Listed below are 8 films that contain oxygen with their mean nearest-neighbour distance and surface energy. All values were computed with MACE-MPA-0 using MACE 0.3.16.

```
crystal        crystal structure    film  mean nearest-neighbour distance (Å)  surface energy (J/m²)
LaScO3(100)                 Pnma  11.5 Å                                2.132                   1.03
ZrO2(100)               P4_2/nmc   9.1 Å                                2.085                   1.26
ZrHfO4(010)                 Pmmn   3.5 Å                                2.001                   0.83
NaNbO3(10-11)                R-3  13.4 Å                                1.989                   0.61
IrSnO4(110)               I4_1md   4.6 Å                                1.974                   1.20
ScAlO3(100)                 C2/m   6.2 Å                                1.848                   0.47
Zn2AgBO4(100)              I-42m   7.1 Å                                1.708                   1.17
SiO2(110)                 C222_1   8.8 Å                                1.604                   1.53
```

Of all entries, LaScO3(100) has the largest mean nearest-neighbour distance, at 2.132 Å. SiO2(110) has the smallest, at 1.604 Å. Sorting by mean nearest-neighbour distance gives no consistent order in surface energy. The mean nearest-neighbour distance hardly separates NaNbO3(10-11) (1.989 Å) from IrSnO4(110) (1.974 Å). Their surface energies, 0.61 J/m² and 1.20 J/m², differ distinctly.